Screening of films with (11-20) faces by electron affinity, band gap and ionisation energy

For this screening we calculated the electron affinity, band gap and ionisation energy of 12 films with (11-20) faces using HSE06 as implemented in VASP 6.6.1, and the results are collected in the table. We took structures that had already been relaxed with PBEsol.

<table>
<tr><th>crystal</th><th>crystal structure</th><th>film</th><th>electron affinity (eV)</th><th>band gap (eV)</th><th>ionisation energy (eV)</th></tr>
<tr><td>ZrSiC2(11-20)</td><td>R3m</td><td>9.9 Å</td><td>2.51</td><td>1.465</td><td>4.0</td></tr>
<tr><td>Ge(11-20)</td><td>P6_3/mmc</td><td>6.0 Å, H-capped</td><td>2.74</td><td>2.661</td><td>5.4</td></tr>
<tr><td>Al2PN(11-20)</td><td>P3m1</td><td>3.5 Å</td><td>2.82</td><td>3.550</td><td>6.4</td></tr>
<tr><td>TiSiC2(11-20)</td><td>P3m1</td><td>6.5 Å</td><td>2.99</td><td>1.671</td><td>4.7</td></tr>
<tr><td>PbS(11-20)</td><td>NiAs type</td><td>8.1 Å</td><td>3.30</td><td>1.457</td><td>4.8</td></tr>
<tr><td>CaCd2As2(11-20)</td><td>P-3m1</td><td>8.7 Å</td><td>3.45</td><td>1.069</td><td>4.5</td></tr>
<tr><td>AlSb(11-20)</td><td>–</td><td>11 Å, Sb at the surface</td><td>3.72</td><td>1.698</td><td>5.4</td></tr>
<tr><td>AlIn2SbAs2(11-20)</td><td>P3m1</td><td>8.6 Å</td><td>3.73</td><td>1.601</td><td>5.3</td></tr>
<tr><td>Ga3SbAs2(11-20)</td><td>P3m1</td><td>8.2 Å</td><td>3.75</td><td>1.444</td><td>5.2</td></tr>
<tr><td>VGaC2(11-20)</td><td>P6_3mc</td><td>5.0 Å</td><td>3.86</td><td>1.014</td><td>4.9</td></tr>
<tr><td>Mg3Te2S(11-20)</td><td>P-3m1</td><td>6.0 Å</td><td>4.20</td><td>0.680</td><td>4.9</td></tr>
<tr><td>Al2AsP(11-20)</td><td>R3m</td><td>11.8 Å</td><td>4.22</td><td>1.750</td><td>6.0</td></tr>
</table>

The ionisation energy and the band gap follow each other fairly well. A higher ionisation energy usually means a larger band gap. Compare Mg3Te2S(11-20) with ZrSiC2(11-20): the ionisation energy is higher for Mg3Te2S(11-20) (4.9 eV against 4.0 eV), while the band gap is smaller (0.680 eV against 1.465 eV).